# Formation energy and band gap of crystals that contain sulfur

For 18 crystals that contain sulfur we have calculated the formation energy and band gap with PBE, using Quantum ESPRESSO, and the results are collected in the following table. One column stands apart: the mean atomic mass is fixed by the formula and is not a result of the calculations.

```
crystal,structure,formation energy (eV/atom),band gap (eV),mean atomic mass (u)
RbS4I,F-43m,0.34,0.00,56.8
RuCS,Pmn2_1,0.32,0.00,48.4
WMoS6,P4mm,-0.10,0.00,59.0
GeSb2S4,I-4m2,-0.15,0.00,63.5
Ni2SO,R-3m,-0.33,0.00,41.4
MgHg4S5,R3m,-0.38,0.00,98.7
CdHgSeS,R3m,-0.40,0.00,106.0
Zn5Cd2Te6S,R3m,-0.45,0.23,96.4
Cd3TeSeS,Cm,-0.55,0.41,96.0
Zn3Cd3Te2Se2S2,Pc,-0.58,0.63,84.2
Zn6Te2Se3S,P3m1,-0.60,0.33,76.4
Zn3TeSeS,P3m1,-0.61,0.31,72.5
Cd4Se3S,Cm,-0.62,0.59,89.8
TaS,WC type,-0.69,0.00,106.5
Zr2SN,P4/mmm,-1.26,0.00,57.1
Ba2LaNbS6,C2/m,-1.69,0.78,69.9
Y2Se2S,P-6m2,-1.73,0.90,73.6
ZrHfSO3,Amm2,-2.84,1.42,58.3
```

On the whole, the formation energy is lower where the band gap is larger. This is a tendency, not a strict law. One departure from the rule is found in Cd3TeSeS, whose band gap of 0.41 eV is larger than the 0.00 eV of Zr2SN, while its formation energy of -0.55 eV/atom is higher than the -1.26 eV/atom of Zr2SN.